### Calculated minimum direct gap and effective hole mass of crystals that contain indium

Here we report calculated minimum direct gap and effective hole mass for 11 crystals that contain indium. All values come from PBEsol+D3(BJ) calculations run in GPAW. The geometries used throughout were relaxed beforehand with PBE+D3(BJ), a different method from the one used for the properties.

```
crystal             minimum direct gap (eV)  hole mass (mₑ)
In3Se2S (Cm)                           0.34           0.123
InS (P6_3mc)                           0.64           0.216
GaInSeS (P-6m2)                        0.56           0.192
In3SbSe4S2 (Cm)                        0.60           0.520
In2SeS (P-6m2)                         0.40           0.146
Ga3InS4 (P3m1)                         1.14           0.340
GaInSeS (R3m)                          0.68           0.226
Ga6In2Se5S3 (P3m1)                     0.67           0.231
GaIn3Se2S2 (P3m1)                      0.48           0.167
In2SeS (P6_3mc)                        0.47           0.172
InBAsN (P-6m2)                         0.72           0.977
```

The effective hole mass is largest for InBAsN (0.977 mₑ) and smallest for In3Se2S (0.123 mₑ). On the whole, the minimum direct gap rises with the effective hole mass. One departure concerns In3SbSe4S2 and GaInSeS (R3m). With 0.520 mₑ, In3SbSe4S2 has a larger effective hole mass than GaInSeS (R3m) with 0.226 mₑ, but its minimum direct gap is smaller: 0.60 eV compared with 0.68 eV. Averaged over the 8 crystals that contain selenium, the effective hole mass is 0.222 mₑ. For the remaining crystals it is 0.511 mₑ.